**Calculated density, band gap and volume per atom across crystals that contain iodine**

In what follows, 9 crystals that contain iodine are compared by their density, band gap and volume per atom, all calculated with PBEsol in VASP.

| crystal | density (g/cm³) | band gap (eV) | volume per atom (Å³) |
|---|---|---|---|
| CsKI2 (P4/mmm) | 3.5 | 3.7 | 50.5 |
| ZnI2O6 (P2_1) | 5.4 | 2.9 | 14.2 |
| Li2IBr (P4/mmm) | 4.0 | 4.4 | 23.0 |
| InAgPI (R3m) | 6.6 | 0.0 | 23.8 |
| Na3LiI4 (Pm-3m) | 3.9 | 3.7 | 31.3 |
| CsKAgBiI6 (F-43m) | 4.9 | 0.6 | 42.3 |
| Mg4SbI2N (I-4m2) | 4.3 | 0.0 | 23.3 |
| ThPbI2Br4 (Cc) | 5.4 | 2.7 | 38.7 |
| SbTe2I (Pmma) | 6.0 | 0.0 | 34.9 |

Between CsKI2 and InAgPI lies the full spread in density, from 3.5 g/cm³ to 6.6 g/cm³. Where the band gap is larger, the density is usually lower. One exception is ZnI2O6: its band gap is larger than that of Mg4SbI2N (2.9 eV against 0.0 eV), yet its density, 5.4 g/cm³, is higher than that of Mg4SbI2N, 4.3 g/cm³.